Energy above the bulk and density of states near the Fermi level for a set of sheets that contain sulfur

Listed: energy above the bulk and density of states near the Fermi level of 13 sheets that contain sulfur, computed with PBE+D3(BJ) in VASP.

```
crystal             form  energy above the bulk (J/m²)  DOS within 0.2 eV of the Fermi level (states/eV per atom)
NbW3Se3S5   single layer                          0.61                                                       0.45
NbCrS4      single layer                          0.55                                                       0.40
TiPtTe3S        2 layers                          0.61                                                       0.24
Ta2Nb2Se7S  single layer                          0.56                                                       0.59
Mo4Te7S         2 layers                          0.58                                                       0.32
ScNbS4          2 layers                          0.51                                                       0.11
VSn2Se5S        2 layers                          0.41                                                       0.29
Cr2MoS6         2 layers                          0.59                                                       0.53
Ta2WS6      single layer                          0.57                                                       0.54
TaSnS4          2 layers                          0.42                                                       0.41
Hf3TaSe5S3      2 layers                          0.48                                                       0.28
ZrTaS4          2 layers                          0.52                                                       0.35
Ta2CS2      single layer                          0.63                                                       0.27
```

At 0.59 states/eV per atom, the density of states near the Fermi level of Ta2Nb2Se7S is the highest in the table. The lowest is that of ScNbS4, at 0.11 states/eV per atom. The energy above the bulk and the density of states near the Fermi level appear unrelated here.